# Density, maximum zone-centre phonon frequency without LO shift, formation energy and transverse speed of sound of crystals of space group Pmmn

Calculations with PET-OMat-S, run in UPET, supply the density, maximum zone-centre phonon frequency without LO shift, formation energy and transverse speed of sound of the 17 crystals of space group Pmmn in the table.

<table>
<tr><th>crystal</th><th>density (g/cm³)</th><th>max. phonon at Γ, no LO shift (cm⁻¹)</th><th>formation energy (eV/atom)</th><th>transverse speed of sound (km/s)</th></tr>
<tr><td>HfNbN2</td><td>11.0</td><td>640.96</td><td>−1.43</td><td>3.8</td></tr>
<tr><td>ScInN2</td><td>6.3</td><td>544.49</td><td>−0.82</td><td>4.0</td></tr>
<tr><td>TiNiSi2</td><td>5.0</td><td>408.32</td><td>−0.49</td><td>3.5</td></tr>
<tr><td>NiPdSi2</td><td>7.0</td><td>398.46</td><td>−0.43</td><td>2.7</td></tr>
<tr><td>HfVNi4</td><td>10.0</td><td>280.86</td><td>−0.32</td><td>2.4</td></tr>
<tr><td>TaVNi4</td><td>10.4</td><td>297.70</td><td>−0.26</td><td>2.5</td></tr>
<tr><td>NbVNi4</td><td>8.5</td><td>314.45</td><td>−0.21</td><td>2.9</td></tr>
<tr><td>WSiGe</td><td>10.8</td><td>401.66</td><td>−0.11</td><td>3.6</td></tr>
<tr><td>NiCu2Sn</td><td>9.2</td><td>225.45</td><td>−0.06</td><td>2.1</td></tr>
<tr><td>NiPd</td><td>10.4</td><td>233.76</td><td>0.03</td><td>2.3</td></tr>
<tr><td>Ni3Pd</td><td>9.8</td><td>258.61</td><td>0.05</td><td>2.5</td></tr>
<tr><td>Cu3Ag</td><td>9.3</td><td>216.96</td><td>0.08</td><td>1.8</td></tr>
<tr><td>CoCu2Sn</td><td>9.2</td><td>234.24</td><td>0.09</td><td>2.0</td></tr>
<tr><td>CoCu</td><td>9.0</td><td>265.74</td><td>0.11</td><td>2.7</td></tr>
<tr><td>CuAg</td><td>9.5</td><td>194.62</td><td>0.12</td><td>1.6</td></tr>
<tr><td>Cu3Bi</td><td>10.1</td><td>213.78</td><td>0.14</td><td>1.7</td></tr>
<tr><td>Cu3Pb</td><td>10.2</td><td>210.78</td><td>0.16</td><td>1.3</td></tr>
</table>

On the whole, the transverse speed of sound grows with the maximum zone-centre phonon frequency without LO shift: where the maximum zone-centre phonon frequency without LO shift is higher, the transverse speed of sound is mostly higher too. TaVNi4 and CoCu run against this trend: TaVNi4 has the higher maximum zone-centre phonon frequency without LO shift (297.70 cm⁻¹ against 265.74 cm⁻¹), yet its transverse speed of sound is lower, 2.5 km/s against 2.7 km/s. The 7 crystals that contain copper have a mean transverse speed of sound of 1.9 km/s, the others one of 3.0 km/s. Of all entries, ScInN2 shows the highest transverse speed of sound (4.0 km/s), while Cu3Pb shows the lowest (1.3 km/s).